I calculated the maximum gap near the Fermi level and change in volume per atom for 9 germanium-doped crystals with PBEsol, using VASP, and put the results in the table below.

```
crystal    crystal structure                      defect  max. gap near the Fermi level (eV)  change in volume (%)
AgGaS2                 I-42d  Ge-doped, cell of 32 atoms                                 0.2                 0.905
CdP2                  I4_122  Ge-doped, cell of 24 atoms                                 0.5                 0.945
AlIn4P5                  I-4  Ge-doped, cell of 30 atoms                                 0.9                 0.822
ZnHgSiSe4                I-4  Ge-doped, cell of 35 atoms                                 0.9                 0.418
Al4C3                   R-3m  Ge-doped, cell of 28 atoms                                 1.2                 0.036
ScNbSi2O8              I-4m2  Ge-doped, cell of 36 atoms                                 3.0                 1.346
SnSe2O6                 Pa-3  Ge-doped, cell of 36 atoms                                 3.1                -4.428
SnSiO4                  P2_1  Ge-doped, cell of 36 atoms                                 3.2                -2.222
SiO2                P4_12_12  Ge-doped, cell of 24 atoms                                 5.1                -0.622
```

Of all the crystals listed, Ge-doped ScNbSi2O8 has the largest change in volume per atom and Ge-doped SnSe2O6 the smallest change in volume per atom: 1.346 % and -4.428 %, respectively. As a rule, a larger maximum gap near the Fermi level goes along with a smaller change in volume per atom in this table, though it doesn't hold for every pair. Ge-doped ScNbSi2O8 doesn't fit that tendency. Its maximum gap near the Fermi level is larger than that of Ge-doped AlIn4P5 (3.0 eV against 0.9 eV), yet its change in volume per atom is larger (1.346 % against 0.822 %). Likewise for Ge-doped SiO2 and Ge-doped SnSe2O6, the maximum gap near the Fermi level is larger for Ge-doped SiO2 (5.1 eV, compared with 3.1 eV for Ge-doped SnSe2O6), and still the change in volume per atom of Ge-doped SiO2 is larger (-0.622 %, compared with -4.428 %). The 4 crystals that contain oxygen have a mean change in volume per atom of -1.482 %. The rest come to 0.625 %.